Calculated birefringence, electronic permittivity and band gap are given for 7 crystals that contain beryllium, using PBEsol as implemented in VASP.

| crystal | birefringence, extraordinary less ordinary index | electronic relative permittivity | band gap (eV) |
|---|---|---|---|
| BeO (rock salt) | 0.00 | 3.69 | 8.2 |
| BeS (rock salt) | 0.00 | 9.19 | 1.0 |
| Zn4BeSe5 (I-4) | 0.00 | 7.08 | 1.7 |
| Zn2BeSeS2 (I-4m2) | 0.01 | 6.25 | 2.3 |
| ZnBe3Se4 (R3m) | 0.02 | 6.38 | 2.0 |
| Zn2BeS3 (P3m1) | 0.02 | 5.81 | 2.7 |
| BeSe (wurtzite) | 0.03 | 6.12 | 3.1 |

Crystals with a higher electronic permittivity tend to have a smaller band gap. For BeSe and Zn2BeS3, the trend is reversed: 6.12 against 5.81 in electronic permittivity, but 3.1 eV against 2.7 eV in band gap, so the band gap of BeSe is larger. With 8.2 eV, the band gap of BeO is the largest in the set. At the other end, BeS has 1.0 eV.

Compared with measurements, PBEsol usually gives band gaps that are too small.